Table of surface energy and mean nearest-neighbour distance for films with (100) faces that contain oxygen

Calculated values of surface energy and mean nearest-neighbour distance are tabulated for 14 films with (100) faces that contain oxygen. The method is MACE-MPA-0 and the program MACE.

| crystal | crystal structure | film | surface energy (J/m²) | mean nearest-neighbour distance (Å) |
|---|---|---|---|---|
| SiO2(100) | P2_1 | 13.1 Å | 1.7 | 1.59 |
| Ti2CO2(100) | I-4m2 | 8.2 Å | 1.2 | 1.95 |
| SrZrO3(100) | Pnma | 8.7 Å | 1.1 | 2.14 |
| CaMnO3(100) | Pnma | 10.7 Å | 0.9 | 1.98 |
| YTaO4(100) | P2_1 | 5.1 Å | 0.9 | 2.00 |
| BaCaZr2O6(100) | Imm2 | 5.8 Å | 0.8 | 2.10 |
| Ca2CuCl2O2(100) | I4/mmm | 9.6 Å | 0.8 | 2.32 |
| TiGeO4(100) | I-4m2 | 5.6 Å | 0.7 | 1.85 |
| Sr4As2O(100) | I4/mmm | 7.3 Å | 0.6 | 2.75 |
| TiO2(100) | rutile | 9.2 Å | 0.6 | 1.86 |
| BaSrCuO3(100) | C2/m | 6.5 Å | 0.4 | 2.19 |
| NbCuO3(100) | C2/m | 10.2 Å | 0.4 | 1.88 |
| Li2SO4(100) | P2_1/c | 8.1 Å | 0.3 | 1.62 |
| SnO2(100) | I-4 | 10.0 Å | 0.1 | 1.97 |

Across this table, the surface energy gives no clear guide to the mean nearest-neighbour distance. Sr4As2O(100) has the largest mean nearest-neighbour distance in the table (2.75 Å) and SiO2(100) the smallest (1.59 Å).